## Calculation record: mean nearest-neighbour distance and work function of single layers

This table contains 14 single layers. For each, the mean nearest-neighbour distance and work function were calculated with rev-vdW-DF2 in VASP 6.6.1.

<table>
<tr><th>crystal</th><th>mean nearest-neighbour distance (Å)</th><th>work function (eV)</th></tr>
<tr><td>C</td><td>1.4233</td><td>4.40</td></tr>
<tr><td>IrO2</td><td>2.0267</td><td>6.64</td></tr>
<tr><td>Si</td><td>2.2504</td><td>4.70</td></tr>
<tr><td>ReSnS4</td><td>2.3118</td><td>3.57</td></tr>
<tr><td>CuSe</td><td>2.4416</td><td>5.84</td></tr>
<tr><td>HfMoS4</td><td>2.4531</td><td>6.35</td></tr>
<tr><td>FeNi2Br6</td><td>2.5454</td><td>5.51</td></tr>
<tr><td>ZrNbTe2S2</td><td>2.6138</td><td>4.91</td></tr>
<tr><td>GeTeSe</td><td>2.6974</td><td>5.23</td></tr>
<tr><td>HfVTe4</td><td>2.7728</td><td>5.06</td></tr>
<tr><td>GaSb</td><td>2.7839</td><td>4.49</td></tr>
<tr><td>ZrTiTe4</td><td>2.8111</td><td>5.06</td></tr>
<tr><td>In2GeTe4</td><td>2.9097</td><td>5.36</td></tr>
<tr><td>In2Te3</td><td>2.9468</td><td>5.57</td></tr>
</table>

No consistent trend connects the work function with the mean nearest-neighbour distance here. IrO2 shows the largest work function in the table, 6.64 eV. The smallest work function, 3.57 eV, belongs to ReSnS4.